## A table of maximum atomic spin moment and density of states near the Fermi level for point defects in crystals that contain sulfur

Listed in the table are the maximum atomic spin moment and density of states near the Fermi level of 10 point defects in crystals that contain sulfur, computed with r2SCAN using the unnamed code. Keep in mind that a different method, PBE+D3(BJ), was used to relax the crystal structures before these calculations were done.

| crystal | crystal structure | defect | max. spin moment of an atom (μB) | DOS within 0.4 eV of the Fermi level (states/eV per atom) |
|---|---|---|---|---|
| NbSbS4 | P-6m2 | Ti-doped, cell of 24 atoms | 0.430 | 0.40 |
| V2W2Te3S5 | Cm | S vacancy (site 2 of 5), cell of 23 atoms | 0.758 | 0.39 |
| VWSeS3 | P3m1 | Se vacancy, cell of 23 atoms | 0.857 | 0.26 |
| VWS4 | P-6m2 | Sb-doped, cell of 24 atoms | 0.891 | 0.31 |
| V2TeSeS2 | P3m1 | 25% In | 0.933 | 0.43 |
| ZrVS4 | P-6m2 | Cl-doped, +1% biaxial strain in the (0001) plane, cell of 24 atoms | 1.084 | 0.31 |
| ScVSe2S2 | P3m1 | Br-doped, cell of 24 atoms | 1.123 | 0.36 |
| NbWS4 | P-6m2 | V-doped, cell of 24 atoms | 1.160 | 0.22 |
| VSnS4 | P2/m | Sb-doped, cell of 24 atoms | 1.175 | 0.41 |
| LiTi3S6 | P-3m1 | V-doped, cell of 40 atoms | 1.723 | 0.33 |

Of all the crystals in the table, V-doped LiTi3S6 has the largest maximum atomic spin moment, at 1.723 μB, and Ti-doped NbSbS4 the smallest maximum atomic spin moment, at 0.430 μB. The density of states near the Fermi level and the maximum atomic spin moment seem to vary independently in this set of crystals, with no clear pattern linking them.